Below are volume per atom, maximum zone-centre phonon frequency without LO shift and minimum optical phonon frequency of 10 crystals of space group Pmm2. None of the values is measured. They were computed in Quantum ESPRESSO with PBEsol.

```
crystal	volume per atom (Å³)	max. phonon at Γ, no LO shift (cm⁻¹)	min. optical phonon at Γ (cm⁻¹)
AlGaAsP	21.490	423.09	93
AlGaSbP	24.222	397.37	73
ZrHf3	21.833	166.50	66
Mg3ZnSeS3	22.443	353.21	63
AlGaBiP	25.491	383.16	54
GaInSbP	26.778	300.77	49
GaTlAsP	24.779	312.49	47
SrZrTiPbO6	13.320	786.59	33
Pb2SeS	27.135	95.13	10
HfTiPb2O6	13.380	724.58	-47
```

No crystal here exceeds SrZrTiPbO6 in maximum zone-centre phonon frequency without LO shift, at 786.59 cm⁻¹. None falls below Pb2SeS, at 95.13 cm⁻¹. The volume per atom and the maximum zone-centre phonon frequency without LO shift tend to move in opposite directions. Crystals with a larger volume per atom mostly have a lower maximum zone-centre phonon frequency without LO shift. Compare AlGaBiP with ZrHf3. The volume per atom of AlGaBiP is larger, at 25.491 Å³ against 21.833 Å³. The maximum zone-centre phonon frequency without LO shift of AlGaBiP is higher, at 383.16 cm⁻¹ against 166.50 cm⁻¹. This breaks the trend. The series AlGaAsP 423.09 cm⁻¹, AlGaSbP 397.37 cm⁻¹, AlGaBiP 383.16 cm⁻¹ changes one element, moving down its group. The maximum zone-centre phonon frequency without LO shift decreases every time. A mean maximum zone-centre phonon frequency without LO shift of 535.43 cm⁻¹ holds for the 3 crystals that contain lead. The remaining ones average 333.80 cm⁻¹.

Some phonon frequencies in the table are negative. These are imaginary frequencies. They mean the structure is not stable in this form.